# Densities of states near the Fermi level of crystals with the cubic Laves structure

For this exercise I calculated the densities of states near the Fermi level of 8 crystals with the cubic Laves structure with WC, running Elk 10.4.9, and collected the results in the table below. For the structures themselves I relied on a prior relaxation with PBEsol. The mean atomic mass in the table is not a result of the calculations. It follows from the formula alone.

\begin{tabular}{lrr}
\hline
crystal & mean atomic mass (u) & DOS within 0.2 eV of the Fermi level (states/eV per atom) \\
\hline
ZrZn2 & 74 & 1.231 \\
ZrW2 & 153 & 0.443 \\
Au2Bi & 201 & 0.227 \\
YNi2 & 69 & 0.517 \\
ZrMo2 & 94 & 0.532 \\
NaAu2 & 139 & 0.228 \\
Au2As & 156 & 0.253 \\
Au2Sb & 172 & 0.271 \\
\hline
\end{tabular}

The density of states near the Fermi level ranges from 0.227 states/eV per atom for Au2Bi up to 1.231 states/eV per atom for ZrZn2. On the whole, density of states near the Fermi level falls as mean atomic mass rises in this table, though not in every case. Among the exceptions I count Au2Sb and NaAu2. Here the crystal with the higher mean atomic mass, Au2Sb (172 u against 139 u), has the higher density of states near the Fermi level (0.271 states/eV per atom against 0.228 states/eV per atom). The 3 crystals that contain zirconium have a mean density of states near the Fermi level of 0.735 states/eV per atom. For the others the mean is 0.299 states/eV per atom. Take the series Au2As 0.253 states/eV per atom, Au2Sb 0.271 states/eV per atom, Au2Bi 0.227 states/eV per atom. One element goes down its group step by step, yet the density of states near the Fermi level does not change in one direction.